## Computed formation energy, c-axis phonon-limited electron mobility at 300 K and band gap for crystals that contain indium

For 14 crystals that contain indium, the formation energy, c-axis phonon-limited electron mobility at 300 K and band gap were calculated with r2SCAN using VASP, and the results are collected below. The mobility also draws on other calculations: HSE06 bands from VASP, and GGA electron–phonon couplings from Quantum ESPRESSO. The mean atomic mass was obtained from the formula of each crystal, not calculated.

| crystal | structure | formation energy (eV/atom) | c-axis phonon-limited electron mobility at 300 K (cm²/(V s)) | mean atomic mass (u) | band gap (eV) |
|---|---|---|---|---|---|
| ScInN2 | P4/nmm | -1.0593 | 0 | 46.9 | 0.887 |
| YSc2InN4 | P4mm | -1.5496 | 0 | 43.7 | 0.804 |
| LiInSe2 | R-3m | -0.9920 | 63 | 69.9 | 1.289 |
| YScIn2N4 | R3m | -1.0142 | 177 | 52.4 | 1.520 |
| In2O3 | R3m | -1.7687 | 208 | 55.5 | 1.092 |
| AlGa2InP4 | P-42m | -0.5186 | 263 | 50.6 | 1.784 |
| InAuS2 | R-3m | -0.5395 | 447 | 94.0 | 1.252 |
| InCdPS | R3m | -0.5738 | 1174 | 72.6 | 1.146 |
| AlGaIn2N4 | P3m1 | -0.5486 | 1182 | 47.8 | 0.832 |
| AlIn2P3 | P3m1 | -0.4686 | 1849 | 58.3 | 1.692 |
| AlIn2AsP2 | I-4m2 | -0.4741 | 2141 | 65.6 | 1.365 |
| AlIn2As3 | P3m1 | -0.4487 | 6263 | 80.2 | 0.687 |
| In3AsP2 | P3m1 | -0.3716 | 6264 | 80.2 | 0.614 |
| AlIn2Sb3 | P3m1 | -0.2332 | 15803 | 103.7 | 0.549 |

Down the group, the c-axis phonon-limited electron mobility at 300 K values climb without interruption: AlIn2P3 1849 cm²/(V s), AlIn2As3 6263 cm²/(V s), AlIn2Sb3 15803 cm²/(V s). Crystals with a higher c-axis phonon-limited electron mobility at 300 K tend to have a higher formation energy as well. The trend does not hold for In2O3 and ScInN2, among others: In2O3 has the higher c-axis phonon-limited electron mobility at 300 K of the two (208 cm²/(V s) against 0 cm²/(V s)) but a lower formation energy (-1.7687 eV/atom against -1.0593 eV/atom).